# Crystals that contain barium: formation energy, volume per atom and band gap

Calculation setup: PBEsol, code Quantum ESPRESSO 7.5. The table gives formation energy, volume per atom and band gap for 11 crystals that contain barium. With PBEsol, band gaps are usually smaller than the measured values. These results don't establish that all the crystals can be made. A few exist only on paper.

<table>
<tr><th>crystal</th><th>structure</th><th>formation energy (eV/atom)</th><th>volume per atom (Å³)</th><th>band gap (eV)</th></tr>
<tr><td>BaCaPdO3</td><td>C2/c</td><td>−2.030</td><td>15.270</td><td>0.00</td></tr>
<tr><td>Ba4Te3Se</td><td>Pm-3m</td><td>−1.823</td><td>40.405</td><td>1.49</td></tr>
<tr><td>BaTiS3</td><td>P4mm</td><td>−1.718</td><td>21.670</td><td>0.00</td></tr>
<tr><td>BaTaS3</td><td>P6_3/mmc</td><td>−1.573</td><td>22.519</td><td>0.00</td></tr>
<tr><td>BaLi2O2</td><td>I4_1/amd</td><td>−1.986</td><td>15.608</td><td>2.76</td></tr>
<tr><td>BaSb2</td><td>Pa-3</td><td>−0.198</td><td>43.710</td><td>0.00</td></tr>
<tr><td>BaCoNiAs2</td><td>I-4m2</td><td>−0.623</td><td>19.175</td><td>0.00</td></tr>
<tr><td>BaCd3O4</td><td>Pm-3m</td><td>−1.261</td><td>15.197</td><td>0.00</td></tr>
<tr><td>BaSrCd4Si4</td><td>Cm</td><td>−0.204</td><td>22.641</td><td>0.00</td></tr>
<tr><td>Ba2TiVO6</td><td>P4/mmm</td><td>−3.004</td><td>12.272</td><td>0.00</td></tr>
<tr><td>BaSrNiMoO6</td><td>F-43m</td><td>−2.286</td><td>12.344</td><td>0.62</td></tr>
</table>

- In most cases, the crystal with the larger volume per atom also has the higher formation energy.
- The tendency breaks for Ba4Te3Se and BaCoNiAs2. Although the volume per atom of Ba4Te3Se (40.405 Å³) is larger than that of BaCoNiAs2 (19.175 Å³), the formation energy of Ba4Te3Se (−1.823 eV/atom) is lower than that of BaCoNiAs2 (−0.623 eV/atom).
- BaTiS3 and BaCd3O4 are another exception: BaTiS3 has the larger volume per atom (21.670 Å³ against 15.197 Å³), yet its formation energy is lower (−1.718 eV/atom against −1.261 eV/atom).
- BaTaS3 and BaSrCd4Si4 have nearly the same volume per atom (22.519 Å³ and 22.641 Å³) but clearly different formation energy (−1.573 eV/atom and −0.204 eV/atom).
- Volume per atom ranges from 12.272 Å³ for Ba2TiVO6 to 43.710 Å³ for BaSb2.